**Formation energy and lattice parameter c of crystals with the wurtzite structure**

Calculated formation energy and lattice parameter c of 10 crystals with the wurtzite structure. Method rev-vdW-DF2, program Quantum ESPRESSO.

| crystal | formation energy (eV/atom) | c (Å) |
|---|---|---|
| HgI | -0.20 | 9.8940 |
| HgF | -0.95 | 8.1940 |
| HS | 0.23 | 6.7857 |
| GeTe | 0.07 | 6.1663 |
| SnSe | -0.31 | 6.1427 |
| GeSe | -0.09 | 5.8296 |
| BeS | -1.23 | 5.6588 |
| AsS | 0.30 | 5.1448 |
| BS | 0.37 | 4.5918 |
| BN | -1.35 | 4.2214 |

The highest formation energy belongs to BS at 0.37 eV/atom, the lowest formation energy to BN at -1.35 eV/atom. In this table, formation energy does not follow lattice parameter c in any clear way.